# Table of formation energy and volume per atom for crystals that contain nitrogen

For 14 crystals that contain nitrogen, the formation energy and volume per atom given below were calculated with PBEsol using VASP.

| crystal | structure | formation energy (eV/atom) | volume per atom (Å³) |
|---|---|---|---|
| Ga3In3As2N4 | Cm | -0.0345 | 16.739 |
| Ga2In4As5N | C2 | -0.1290 | 23.740 |
| Ba2Zr2N3F3 | P-4m2 | -2.3421 | 15.614 |
| Fe2GeN4 | spinel | -0.0593 | 9.144 |
| TaCrCN | P3m1 | -0.4708 | 9.590 |
| ZnCuN | half-Heusler | 0.4458 | 10.757 |
| In4AsN3 | Pm-3m | 0.4802 | 15.370 |
| InAlN2 | Pm | -0.4742 | 10.476 |
| Ti6CN5 | P2/m | -1.7978 | 9.399 |
| TiTlCuN2 | P-4m2 | -0.3567 | 16.072 |
| Zr3CN | R3c | -1.1519 | 14.593 |
| Sc2B3N5 | C2 | -1.3095 | 8.653 |
| CaMg2CdI2N2 | Cmm2 | -0.6825 | 24.290 |
| Mo2N | R-3m | -0.3983 | 11.766 |

Of the crystals listed, CaMg2CdI2N2 has the largest volume per atom (24.290 Å³) and Sc2B3N5 the smallest volume per atom (8.653 Å³). No consistent connection between formation energy and volume per atom appears in the table. For the 3 crystals that contain arsenic, the mean volume per atom is 18.616 Å³, against 12.759 Å³ for the others.